**Mean nearest-neighbour distance, maximum zone-centre phonon frequency without LO shift and density of states near the Fermi level across crystals that contain phosphorus**

This table holds mean nearest-neighbour distance, maximum zone-centre phonon frequency without LO shift and density of states near the Fermi level for 11 crystals that contain phosphorus, all calculated in the unnamed code at the PBEsol level.

\begin{tabular}{lrrr}
\hline
crystal & mean nearest-neighbour distance (Å) & max. phonon at Γ, no LO shift (cm⁻¹) & DOS within 0.2 eV of the Fermi level (states/eV per atom) \\
\hline
Mn2P (I4/mcm) & 2.26 & 512 & 1.188 \\
TiP2 (P6/mmm) & 2.50 & 248 & 0.785 \\
Sc2PSe (R-3m) & 2.63 & 349 & 0.381 \\
CuPTe2 (R-3m) & 2.74 & 272 & 0.363 \\
GeSnP2 (I-42d) & 2.45 & 349 & 0.288 \\
AlB2AsP2 (P3m1) & 2.07 & 721 & 0.226 \\
Hf4BiAsP2 (P-6m2) & 2.62 & 389 & 0.212 \\
InBP2 (P3m1) & 2.12 & 700 & 0.142 \\
InP2BrO4 (P4/mmm) & 2.13 & 589 & 0.124 \\
YP (rock salt) & 2.80 & 256 & 0.114 \\
GaB4AsP4 (R3m) & 2.00 & 765 & 0.092 \\
\hline
\end{tabular}

YP has the largest mean nearest-neighbour distance, 2.80 Å. GaB4AsP4 has the smallest, 2.00 Å. As a rule, the mean nearest-neighbour distance is smaller in crystals whose maximum zone-centre phonon frequency without LO shift is higher. Sc2PSe and TiP2 break the pattern. Maximum zone-centre phonon frequency without LO shift: 349 cm⁻¹ for Sc2PSe, 248 cm⁻¹ for TiP2. Mean nearest-neighbour distance: 2.63 Å for Sc2PSe, 2.50 Å for TiP2, so the mean nearest-neighbour distance of Sc2PSe is larger.